A table of maximum shift of a host atom, defect formation energy and maximum gap near the Fermi level for point defects in crystals that contain germanium

The table below lists the maximum shift of a host atom, defect formation energy and maximum gap near the Fermi level of 11 point defects in crystals that contain germanium, calculated with r2SCAN in the unnamed plane-wave code.

\begin{tabular}{lrrrrr}
\hline
crystal & crystal structure & defect & max. shift of a host atom (Å) & defect formation energy (eV) & max. gap near the Fermi level (eV) \\
\hline
HfGeO4 & I4\_1/a & Hf-on-Ge antisite, cell of 24 atoms & 0.187 & -5.0 & 5.12 \\
SiGe9 & I-4 & Ge-on-Si antisite, cell of 40 atoms & 0.041 & 0.0 & 0.53 \\
SiGeO4 & C222\_1 & Li interstitial, cell of 25 atoms & 0.210 & 0.0 & 4.73 \\
Ge3SnTe2Se2 & Pm & Te-on-Se antisite (3-fold site), cell of 32 atoms & 0.139 & 0.4 & 0.40 \\
SiGe2Sn3N8 & Pm & Sn-on-Ge antisite (site 1 of 2), cell of 28 atoms & 0.174 & 0.6 & 1.54 \\
ScGaSiGeO7 & P1 & O vacancy (site 5 of 7), cell of 32 atoms & 0.615 & 3.9 & 3.97 \\
Si3Ge4Sn & P-4m2 & Si interstitial, cell of 33 atoms & 0.173 & 4.1 & 0.30 \\
TiPtGe & R3m & Ti vacancy, −0.5\% biaxial strain in the (111) plane, cell of 23 atoms & 0.043 & 4.5 & 0.61 \\
SrAlGeH & P3m1 & Sr vacancy, cell of 35 atoms & 0.137 & 4.8 & 1.10 \\
Si2GeSnO8 & Imm2 & O vacancy (site 3 of 4), cell of 35 atoms & 0.463 & 5.2 & 2.68 \\
Al2Ga2GeO8 & C2/m & Ge interstitial, cell of 27 atoms & 1.868 & 5.3 & 1.55 \\
\hline
\end{tabular}

Start with the extremes: the maximum shift of a host atom is largest for the Ge interstitial in Al2Ga2GeO8, at 1.868 Å, and smallest for the Ge-on-Si antisite in SiGe9, at 0.041 Å. In most cases a crystal with a larger maximum gap near the Fermi level than another also has a larger maximum shift of a host atom. An exception is the Hf-on-Ge antisite in HfGeO4: its maximum gap near the Fermi level is larger than that of the Ge interstitial in Al2Ga2GeO8 (5.12 eV against 1.55 eV), yet its maximum shift of a host atom is smaller (0.187 Å against 1.868 Å). Mean maximum shift of a host atom: 0.669 Å for the 5 crystals that contain oxygen, 0.118 Å for all others. A similar maximum gap near the Fermi level does not mean a similar maximum shift of a host atom. The Sn-on-Ge antisite in SiGe2Sn3N8 and the Ge interstitial in Al2Ga2GeO8 have a maximum gap near the Fermi level of 1.54 eV and 1.55 eV, but a maximum shift of a host atom of 0.174 Å and 1.868 Å.

We treat the defects as neutral and take the pure elements as the source and sink of atoms for their energies.